## Distance to the site's neighbours, change in volume per atom and maximum gap near the Fermi level computed for point defects in crystals that contain nitrogen

For 6 point defects in crystals that contain nitrogen, the table gives the distance to the site's neighbours, change in volume per atom and maximum gap near the Fermi level as calculated in the unnamed code at the rVV10 level.

| crystal | crystal structure | defect | mean distance to neighbours (Å) | change in volume (%) | max. gap near the Fermi level (eV) |
|---|---|---|---|---|---|
| BN | P-6m2 | Si-doped, cell of 48 atoms | 1.920 | 10.512 | 1.846 |
| HgCN2 | P2_1/c | 12.5% Zn | 2.005 | -2.671 | 1.692 |
| AgNO2 | Imm2 | S-doped, cell of 32 atoms | 1.538 | 1.166 | 0.460 |
| PdN2O6 | P2_1/c | Ge-doped, cell of 36 atoms | 1.730 | 4.324 | 0.615 |
| AlB5N6 | Cm | Se-doped, cell of 36 atoms | 2.004 | 3.888 | 0.838 |
| AlB6N7 | R3 | C-doped, cell of 56 atoms | 1.494 | 1.034 | 2.231 |

Knowing the maximum gap near the Fermi level of a crystal in this table tells little about its change in volume per atom. The maximum gap near the Fermi level is largest for C-doped AlB6N7, at 2.231 eV, and smallest for S-doped AgNO2, at 0.460 eV. For the 3 entries that contain boron, the mean maximum gap near the Fermi level comes to 1.638 eV. The other entries average 0.922 eV.